## Crystals with the rock-salt structure: refractive index and lattice parameter a

Below are 16 crystals with the rock-salt structure with their refractive index and lattice parameter a. I computed every value in the unnamed plane-wave code at the r2SCAN level.

| crystal | long-wavelength refractive index | a (Å) |
|---|---|---|
| LiF | 1.4 | 3.990 |
| RbCl | 1.5 | 6.615 |
| CsF | 1.5 | 6.012 |
| KH | 1.6 | 5.658 |
| RbH | 1.6 | 6.005 |
| RbI | 1.6 | 7.400 |
| NaH | 1.7 | 4.795 |
| LiBr | 1.8 | 5.480 |
| SrO | 1.9 | 5.160 |
| CaO | 1.9 | 4.795 |
| SrS | 2.1 | 6.043 |
| BaS | 2.1 | 6.425 |
| AgCl | 2.1 | 5.545 |
| CaS | 2.1 | 5.696 |
| SrSe | 2.2 | 6.274 |
| AgBr | 2.3 | 5.785 |

I could not find a clear link between the refractive index and the lattice parameter a in these data. For the 3 crystals that contain rubidium, the lattice parameter a averages 6.673 Å, against 5.512 Å for the remaining ones.